Calculated electron affinity and band gap for single layers that contain selenium

The table below lists the electron affinity and band gap of 8 single layers that contain selenium. All values were calculated with revPBE in GPAW. The crystal structures used here had been relaxed beforehand with a different method, r2SCAN.

| crystal | electron affinity (eV) | band gap (eV) |
|---|---|---|
| In3TeSeS | 4.2 | 1.5 |
| Al4GaInTe3Se3 | 3.3 | 1.9 |
| Ga3TeSeS | 3.7 | 1.8 |
| Al3TeSeS | 3.7 | 1.9 |
| GeAsSe | 3.6 | 2.0 |
| BiSbSe3 | 4.8 | 0.7 |
| PbAsSe | 4.8 | 0.8 |
| SnAsSe | 4.0 | 1.8 |

The band gap and the electron affinity tend to move in opposite directions, so a larger band gap usually comes with a smaller electron affinity. GeAsSe departs from this tendency: its band gap is larger than that of Al4GaInTe3Se3 (2.0 eV against 1.9 eV), yet its electron affinity is larger (3.6 eV against 3.3 eV). The 4 crystals that contain tellurium have a mean electron affinity of 3.7 eV, while the others have a mean electron affinity of 4.3 eV.